The volume per atom, bulk modulus, density and shear modulus in this table rest on calculations with MACE-MPA-0 in MACE and cover 10 crystals that contain titanium.

```
crystal            volume per atom (Å³)  bulk modulus (GPa)  density (g/cm³)  shear modulus (GPa)
Ti2V2Si3Ge (Pm)                  14.211              143.49             5.18                90.69
Ti2NbO6 (C222)                   21.705               67.30             2.42                11.00
TiVGe (P-62m)                    15.229              155.80             6.23                68.96
HfTiNb2O8 (Pmmm)                 12.073              207.73             6.19                77.50
Ti3InC (Pm-3m)                   15.111              122.48             5.94                76.57
HfTiSi6O16 (C2)                  16.958               18.34             2.66                24.13
Ti4CrAlN2 (P-6m2)                12.849              153.61             4.82                92.30
TiTaAl4 (Amm2)                   15.845              144.51             5.88                77.42
TiNiPdPtSi4 (Pm)                 14.488              146.21             7.46                51.47
ZrHfTi2N4 (Cccm)                 10.827              256.38             8.08               132.08
```

A higher shear modulus generally goes along with a smaller volume per atom in this table, although the trend is not strict. TiTaAl4 runs against this trend. Its shear modulus is higher than that of TiNiPdPtSi4 (77.42 GPa against 51.47 GPa), yet its volume per atom is larger (15.845 Å³ against 14.488 Å³).